Calculated maximum atomic spin moment and density of states near the Fermi level across point defects in crystals that contain manganese

We computed maximum atomic spin moment and density of states near the Fermi level with r2SCAN+rVV10 in the unnamed plane-wave code for 10 point defects in crystals that contain manganese, and the table gives the results. For the structures, we relied on a prior relaxation with r2SCAN.

```
crystal    crystal structure                                                 defect  max. spin moment of an atom (μB)  DOS within 0.4 eV of the Fermi level (states/eV per atom)
Mn6ZnGeN2             P4/mmm                    Zn-on-Ge antisite, cell of 40 atoms                              3.28                                                        0.5
Mn2CoNi9              P4/mmm                             Fe-doped, cell of 48 atoms                              3.66                                                        0.7
Mn2Fe3Ni7               Fmmm                                               14.3% Ag                              3.68                                                        0.6
Mn3Al10             P6_3/mmc             close pair of Ga dopants, cell of 26 atoms                              2.20                                                        0.4
MnAl                  P4/mmm                             Ge-doped, cell of 32 atoms                              2.89                                                        0.5
MnNi3             Cu3Au type                             Cu-doped, cell of 32 atoms                              3.63                                                        0.6
MnPt8                 I4/mmm  Pt vacancy (next to 1 Mn and 11 Pt), cell of 26 atoms                              4.15                                                        1.1
MnGaGe                P4/nmm                             Sn-doped, cell of 24 atoms                              3.44                                                        0.4
Mn3N2                 I4/mmm                             Fe-doped, cell of 40 atoms                              3.56                                                        0.3
Mn3Co2Ni7               P2/m             Ni vacancy (site 5 of 5), cell of 23 atoms                              3.61                                                        0.7
```

Looking at the density of states near the Fermi level, the Pt vacancy in MnPt8 sits at the top with 1.1 states/eV per atom, while Fe-doped Mn3N2 is at the bottom with 0.3 states/eV per atom. If you compare crystals two at a time, the one with the higher density of states near the Fermi level mostly also has the larger maximum atomic spin moment.

The tendency does not hold for Ge-doped MnAl compared with Fe-doped Mn3N2. Although the density of states near the Fermi level of Ge-doped MnAl is higher, at 0.5 states/eV per atom against 0.3 states/eV per atom, its maximum atomic spin moment of 2.89 μB is smaller than the 3.56 μB of Fe-doped Mn3N2. Mn2Fe3Ni7 with 14.3% Ag and the Ni vacancy in Mn3Co2Ni7 form one more exception. Although the Ni vacancy in Mn3Co2Ni7 has the higher density of states near the Fermi level (0.7 states/eV per atom, compared with 0.6 states/eV per atom for Mn2Fe3Ni7 with 14.3% Ag), the maximum atomic spin moment of the Ni vacancy in Mn3Co2Ni7 is smaller, at 3.61 μB against 3.68 μB.